For 8 crystals of space group P6/mmm we give the degree of spin polarisation near the Fermi level, density of states near the Fermi level and maximum atomic spin moment. All values were computed with LDA using FLEUR. Structural relaxation had been carried out beforehand with PBEsol.

```
crystal,degree of spin polarisation (%),DOS within 0.2 eV of the Fermi level (states/eV per atom),max. spin moment of an atom (μB)
NdIr3B2,92,1.9,3.26
ErGa2,89,4.6,2.41
ErP2,90,4.4,2.36
FePb,21,1.0,2.06
ScCo5,55,1.8,1.31
FeGe,63,0.9,1.21
NiPd,37,1.8,0.62
FeB2,34,0.7,0.47
```

Where the maximum atomic spin moment is larger, the density of states near the Fermi level is mostly higher too. FePb and NiPd go against this: FePb has the larger maximum atomic spin moment (2.06 μB against 0.62 μB), yet its density of states near the Fermi level is lower (1.0 states/eV per atom against 1.8 states/eV per atom).